Calculations with PBE in GPAW 26.7.0 gave the minimum direct gap, surface energy and mean nearest-neighbour distance of 9 films with (110) faces shown in the table.

```
crystal	crystal structure	film	minimum direct gap (eV)	surface energy (J/m²)	mean nearest-neighbour distance (Å)
AlCuS2(110)	I-42d	3.8 Å	2.77	0.38	2.2264
BaSe(110)	rock salt	14.1 Å	1.82	0.59	3.2219
LiInTe2(110)	I-42d	4.6 Å	1.76	0.19	2.8302
SnSiO4(110)	I4_1/amd	7.0 Å	1.73	0.95	1.7475
LiMgAs(110)	half-Heusler	4.4 Å	1.66	0.60	2.5975
Na2LiGaAs2(110)	Cmce	4.6 Å	1.03	0.50	2.6200
InAgSe2(110)	I-42d	8.8 Å	1.01	0.27	2.5879
YScInN3(110)	I4mm	4.7 Å	0.53	0.83	2.2235
InN(110)	zinc blende	8.9 Å	0.49	1.29	2.1363
```

Mean nearest-neighbour distance ranges from 1.7475 Å for SnSiO4(110) to 3.2219 Å for BaSe(110). Crystals with a higher surface energy tend to have a smaller mean nearest-neighbour distance.

BaSe(110) departs from the tendency relative to InAgSe2(110): surface energy 0.59 J/m² against 0.27 J/m², mean nearest-neighbour distance 3.2219 Å against 2.5879 Å. Its mean nearest-neighbour distance is thus larger although its surface energy is higher. Likewise, LiMgAs(110) (surface energy 0.60 J/m², mean nearest-neighbour distance 2.5975 Å) and AlCuS2(110) (surface energy 0.38 J/m², mean nearest-neighbour distance 2.2264 Å) do not follow the tendency: LiMgAs(110) has the higher surface energy, but its mean nearest-neighbour distance is larger.